Results for crystals of space group Immm that contain silver: mean nearest-neighbour distance and lattice parameter b

Calculations with EAM in LAMMPS have given us the mean nearest-neighbour distance and lattice parameter b of 8 crystals of space group Immm that contain silver, which are set out in the table below. No calculation stands behind the mean atomic mass, which we obtained from the formula of each crystal.

```
crystal	mean atomic mass (u)	mean nearest-neighbour distance (Å)	b (Å)
AgAu2	167.27	2.85	4.0838
AgAu4	179.15	2.85	4.0937
Ag2Au3	161.33	2.84	4.0762
Ag2Pd	107.39	2.82	4.0133
Ag2Mo	103.90	2.81	4.2608
Ag4Pt	125.31	2.80	4.0001
NiAg2	91.48	2.76	3.8822
AlCu2Ag2	73.96	2.67	3.8916
```

As the mean nearest-neighbour distance becomes larger, the mean atomic mass generally becomes higher as well, though a few crystals may depart from this pattern. The comparison between Ag2Pd and Ag4Pt runs the other way. Although the mean nearest-neighbour distance of Ag2Pd is larger, at 2.82 Å against 2.80 Å, its mean atomic mass is lower, at 107.39 u against 125.31 u.